Crystals that contain selenium compared by bulk modulus, Young's modulus, longitudinal speed of sound and transverse speed of sound

Here we compare 13 crystals that contain selenium by their bulk modulus, Young's modulus, longitudinal speed of sound and transverse speed of sound. The values are not measured but calculated, with MACE-MPA-0 in MACE.

```
crystal         structure  bulk modulus (GPa)  Young's modulus (GPa)  longitudinal speed of sound (km/s)  transverse speed of sound (km/s)
Tl3AsSeS2              Cm                11.2                     10                                1.58                             0.767
MgCr2Se4           spinel                65.0                     53                                4.40                             2.034
Pb6Se5S              C2/m                44.4                     57                                3.08                             1.681
Mg4Te2SeS             R3m                45.8                     42                                4.53                             2.200
MgPbSeS              Pmm2                36.2                     44                                3.34                             1.786
LaLuSe3              Pnma                55.0                     65                                3.65                             1.946
GeSeS          I2_12_12_1                20.9                     32                                3.18                             1.851
Zn2Cd2Se3S             Pm                49.5                     50                                3.86                             1.939
InCuSe2              Amm2                46.2                     40                                3.46                             1.639
Pb6Te4SeS            Cmmm                38.6                     50                                2.89                             1.591
Mg3Zn3TeSe3S2          Pm                48.9                     51                                4.41                             2.235
NdSe            rock salt                68.2                     72                                3.88                             1.973
PdPt3Se8              R-3                88.4                     79                                3.73                             1.785
```

As a rule, though not always, the crystals whose Young's modulus is higher are also those whose bulk modulus is higher. Not every pair fits, however. For Pb6Se5S and Zn2Cd2Se3S the Young's modulus is 57 GPa and 50 GPa, and the bulk modulus is 44.4 GPa and 49.5 GPa, so the higher Young's modulus here goes with the lower bulk modulus. Pb6Te4SeS and InCuSe2 also run against the tendency. Although the Young's modulus of Pb6Te4SeS is higher (50 GPa, compared with 40 GPa for InCuSe2), its bulk modulus is lower, at 38.6 GPa as opposed to 46.2 GPa. No crystal in the table exceeds PdPt3Se8 in Young's modulus, which reaches 79 GPa there, and none falls below Tl3AsSeS2, at 10 GPa.